# Density and volume per atom across a set of crystals of space group P3m1

Using the unnamed code with r2SCAN, I calculated the density and volume per atom of 17 crystals of space group P3m1, as listed below.

| crystal | density (g/cm³) | volume per atom (Å³) |
|---|---|---|
| Si2Sn | 3.9 | 24.73 |
| Sc4InBN6 | 4.0 | 13.39 |
| Ga3InP4 | 4.3 | 21.58 |
| Al2InSb2P | 4.4 | 28.08 |
| SrCdSnH2 | 5.5 | 19.41 |
| In2PN | 5.6 | 20.37 |
| MgHgTe2 | 5.7 | 34.67 |
| Cd5HgTe4Se2 | 6.0 | 33.11 |
| In2CO | 6.5 | 16.47 |
| NbCr2CN2 | 7.2 | 9.10 |
| TaAlCN | 7.8 | 12.50 |
| NbMoCN | 8.4 | 10.65 |
| Ta2NbVN4 | 9.4 | 12.39 |
| ZrHfNbN3 | 9.8 | 11.46 |
| HfC | 10.1 | 15.73 |
| Hf2NbCN2 | 11.7 | 11.59 |
| TaWMo2CN3 | 12.3 | 10.32 |

There was a general tendency for a larger volume per atom to go with a lower density. One exception was Cd5HgTe4Se2: its volume per atom was larger than that of Sc4InBN6 (33.11 Å³ against 13.39 Å³), yet its density was higher (6.0 g/cm³ against 4.0 g/cm³). Although the volume per atom was larger for Cd5HgTe4Se2, its density was higher than that of Sc4InBN6. The mean atomic mass explained this: 119 u for Cd5HgTe4Se2 compared with 32 u for Sc4InBN6. Since density is that mass over the volume per atom, the heavier atoms outweighed the extra volume. Averaged over the 9 crystals that contain nitrogen, the volume per atom was 12.42 Å³. For the others the mean was 24.22 Å³. The volume per atom ranged from 9.10 Å³ for NbCr2CN2 up to 34.67 Å³ for MgHgTe2.